The distance to the site's neighbours and change in volume per atom of 10 point defects in crystals that contain selenium follow, all computed in GPAW with PBE+D3(BJ).

| crystal | crystal structure | defect | mean distance to neighbours (Å) | change in volume (%) |
|---|---|---|---|---|
| ZrSn3Se8 | P-3m1 | 6.25% I | 3.0446 | 3.9 |
| MoSeS | P-3m1 | 8.33% Bi | 2.7940 | 2.9 |
| W2Mo2Se5S3 | P3m1 | In-doped, cell of 36 atoms | 2.7139 | 2.1 |
| SnSeS | P-3m1 | 12.5% Ta | 2.5500 | −0.1 |
| GaIn3TeSe3 | P3m1 | Sb-doped, cell of 32 atoms | 2.6050 | −0.5 |
| ZrSe2 | CdI2 type | 25% Lu, +0.75% biaxial strain in the (0001) plane | 2.7507 | −0.5 |
| In4TeSe2S | P3m1 | 12.5% P | 2.5213 | −0.6 |
| WMoSe2S2 | P3m1 | 25% Cl | 2.5767 | −0.8 |
| Mo2Te2SeS | P3m1 | P-doped, cell of 24 atoms | 2.4424 | −0.9 |
| HfSe2 | CdI2 type | 25% P | 2.5899 | −6.6 |

The largest change in volume per atom belongs to ZrSn3Se8 with 6.25% I (3.9 %), the smallest to HfSe2 with 25% P (−6.6 %). As a rule, where the change in volume per atom is larger, the distance to the site's neighbours is larger too. Not every pair follows the rule. The change in volume per atom of In4TeSe2S with 12.5% P is larger than that of HfSe2 with 25% P, −0.6 % against −6.6 %, yet its distance to the site's neighbours, 2.5213 Å, is smaller than that of HfSe2 with 25% P, 2.5899 Å.